Nitrogen-doped crystals: calculated distance to the site's neighbours and maximum gap near the Fermi level

Listed below are 11 nitrogen-doped crystals together with their distance to the site's neighbours and maximum gap near the Fermi level, as calculated with PBE using Quantum ESPRESSO 7.5.

| crystal | crystal structure | defect | mean distance to neighbours (Å) | max. gap near the Fermi level (eV) |
|---|---|---|---|---|
| MgZnO2 | R3m | N-doped, +3% biaxial strain in the (0001) plane, cell of 28 atoms | 2.06 | 0.807 |
| TiO2 | Pnma | N-doped, cell of 24 atoms | 1.90 | 1.192 |
| Li2PdP2O7 | Imma | N-doped, cell of 24 atoms | 1.60 | 2.593 |
| Ta2Pb2O7 | Fd-3m | N-doped, cell of 44 atoms | 2.31 | 0.809 |
| HfO2 | P2_1/c | N-doped, cell of 24 atoms | 2.13 | 2.701 |
| Zr3HfO8 | Pmm2 | N-doped, cell of 24 atoms | 2.09 | 2.724 |
| ZnS | wurtzite | N-doped, cell of 36 atoms | 1.98 | 1.951 |
| AlP | zinc blende | N-doped, cell of 32 atoms | 2.01 | 1.400 |
| Mn3Cd2O8 | P6_3mc | N-doped, cell of 26 atoms | 1.87 | 0.513 |
| SiC | P6_3mc | N-doped, cell of 48 atoms | 1.93 | 1.334 |
| SiSnC2 | P3m1 | N-doped, cell of 32 atoms | 2.11 | 0.412 |

Here the distance to the site's neighbours varies without clear regard to the maximum gap near the Fermi level.